## Crystals that contain germanium: volume per atom and effective electron mass

For 8 crystals that contain germanium the volume per atom and effective electron mass were computed with PBEsol, using GPAW, and the results are listed below.

```
crystal	structure	volume per atom (Å³)	electron mass (mₑ)
Cs3CuGe4	Pmmn	34.106	0.771
ZnCu2GeS4	I-4	18.307	0.124
GeSeS	P1	25.111	0.728
Cd2SiGeO6	P2_1/c	9.791	0.230
Cs3AuGe4	Pmmn	35.308	0.913
Ba3Ge2	P4_32_12	33.232	0.662
Si3Ge2SnN8	Pm	12.055	0.358
Zn3SiGe2C3S3	P31c	14.588	0.343
```

If you compare volumes per atom and effective electron masses, the crystals with the larger volumes per atom mostly also have the larger effective electron masses. ZnCu2GeS4 and Si3Ge2SnN8 are a case where the trend breaks. Although ZnCu2GeS4 has the larger volume per atom, at 18.307 Å³ versus 12.055 Å³, its effective electron mass is smaller, at 0.124 mₑ versus 0.358 mₑ. Of all the entries, Cs3AuGe4 comes out with the largest effective electron mass (0.913 mₑ) and ZnCu2GeS4 with the smallest (0.124 mₑ).